Each row of the table belongs to one of 12 films with (001) faces and gives ionisation energy, electron affinity and band gap, calculated with HSE06 in VASP. All structures come from an earlier relaxation with PBE, a different method.

```
crystal       crystal structure                    film  ionisation energy (eV)  electron affinity (eV)  band gap (eV)
PbTe(001)             rock salt                  19.7 Å                     5.1                   3.513          1.541
LiCl(001)             rock salt                  12.9 Å                     8.1                   1.013          7.043
NaBiO2(001)                C2/c                   9.6 Å                     5.3                   2.366          2.917
SnSe(001)             rock salt                  12.1 Å                     4.4                   3.542          0.845
ZnWO4(001)                 P2/c                   5.0 Å                     9.0                   3.568          5.457
Ru2SiGe(001)               P2_1                   9.7 Å                     4.9                   4.508          0.415
TlI(001)              rock salt                   7.1 Å                     5.9                   2.362          3.539
Ge5S2O8(001)                  –   9 Å, S at the surface                     7.8                   5.032          2.722
SnO2(001)                rutile                   8.1 Å                     7.6                   5.725          1.920
Ge(001)                 diamond        18.7 Å, H-capped                     4.8                   3.634          1.166
SrO(001)              rock salt                  13.0 Å                     4.6                   1.133          3.417
Si2SnO6(001)                  –  8 Å, Sn at the surface                     5.8                   4.167          1.617
```

In most cases, the band gap is larger where the ionisation energy is higher. Against the trend, the band gap of Si2SnO6(001) (1.617 eV) is smaller than that of SrO(001) (3.417 eV), even though the ionisation energy of Si2SnO6(001) is higher, 5.8 eV against 4.6 eV. Likewise, Ge5S2O8(001) has a higher ionisation energy than TlI(001) (7.8 eV vs. 5.9 eV), and still the band gap of Ge5S2O8(001), 2.722 eV, is smaller than that of TlI(001), 3.539 eV.